The table below lists the heat capacity at 300 K and Debye temperature of 15 crystals of three elements. All values were calculated with PBEsol in VASP 6.6.1.

| crystal | structure | isobaric heat capacity at 300 K (J/(K·mol of atoms)) | elastic Debye temperature (K) |
|---|---|---|---|
| LuTi3H8 | Pm-3m | 9.78 | 443 |
| VGaO4 | Cmcm | 18.22 | 530 |
| PtSnO4 | P2/m | 18.37 | 463 |
| CuBS2 | I-42d | 19.57 | 556 |
| MgZn3F8 | Immm | 21.51 | 435 |
| Mg2HgS3 | P3m1 | 22.50 | 239 |
| TaSiGe | P4/nmm | 22.96 | 450 |
| NiAsS | P2_13 | 23.16 | 447 |
| BaFe2As2 | I4/mmm | 23.68 | 322 |
| HfNiSn | half-Heusler | 23.82 | 351 |
| Zn3HgSe4 | P-43m | 23.94 | 226 |
| Cd2HgSe3 | I-4m2 | 24.17 | 168 |
| LiInSn | half-Heusler | 24.28 | 235 |
| Sc4AgRh3 | Im-3m | 24.39 | 285 |
| NiCu2Hg | P4/mmm | 24.87 | 310 |

Of the crystals in the table, NiCu2Hg has the highest heat capacity at 300 K, at 24.87 J/(K·mol of atoms), and LuTi3H8 has the lowest, at 9.78 J/(K·mol of atoms). In most cases, a higher heat capacity at 300 K goes together with a lower Debye temperature.

Comparing HfNiSn with Mg2HgS3 shows an exception. The heat capacity at 300 K of HfNiSn is higher (23.82 J/(K·mol of atoms) against 22.50 J/(K·mol of atoms)), while its Debye temperature is higher (351 K against 239 K). In the comparison of NiCu2Hg with Zn3HgSe4, the tendency is broken as well. The heat capacity at 300 K is 24.87 J/(K·mol of atoms) for NiCu2Hg and 23.94 J/(K·mol of atoms) for Zn3HgSe4, so NiCu2Hg has the higher heat capacity at 300 K. The Debye temperature of NiCu2Hg is still higher, with 310 K against 226 K. The heat capacity at 300 K of HfNiSn (23.82 J/(K·mol of atoms)) is close to that of Cd2HgSe3 (24.17 J/(K·mol of atoms)), but the Debye temperature is clearly different, at 351 K against 168 K.